# Calculated density of states near the Fermi level and net spin moment per atom of films with (10-10) faces

For 10 films with (10-10) faces, the density of states near the Fermi level and net spin moment per atom were calculated with r2SCAN in VASP. The values are given below. The calculations used structures previously relaxed with PBEsol.

```
crystal             crystal structure                     film  DOS within 0.2 eV of the Fermi level (states/eV per atom)  net moment per atom (μB)
AlCo(10-10)                      R-3m                    6.2 Å                                                        0.7                     0.563
Ba2TiMnSe5S(10-10)                  –   12 Å, S at the surface                                                        0.2                     0.295
CoPdSn2(10-10)                  P-3m1                    3.4 Å                                                        0.6                     0.437
Fe5Ge3Pb2(10-10)                    –   7 Å, Pb at the surface                                                        0.6                     1.058
InNi3(10-10)                 P6_3/mmc                   13.7 Å                                                        0.9                     0.245
Ba2TiMnSe6(10-10)                   –  12 Å, Se at the surface                                                        0.2                     0.289
MnBi(10-10)                 NiAs type                   14.6 Å                                                        0.4                     1.848
Mn3Sb2P(10-10)                      –   10 Å, P at the surface                                                        0.4                     1.771
MnSb(10-10)                         –  10 Å, Sb at the surface                                                        0.4                     1.771
Mn3BiSb2(10-10)                     –  10 Å, Bi at the surface                                                        0.4                     1.769
```

The net spin moment per atom is of no clear help in judging the density of states near the Fermi level for these crystals. The largest net spin moment per atom in the table is found for MnBi(10-10) (1.848 μB), the smallest for InNi3(10-10) (0.245 μB).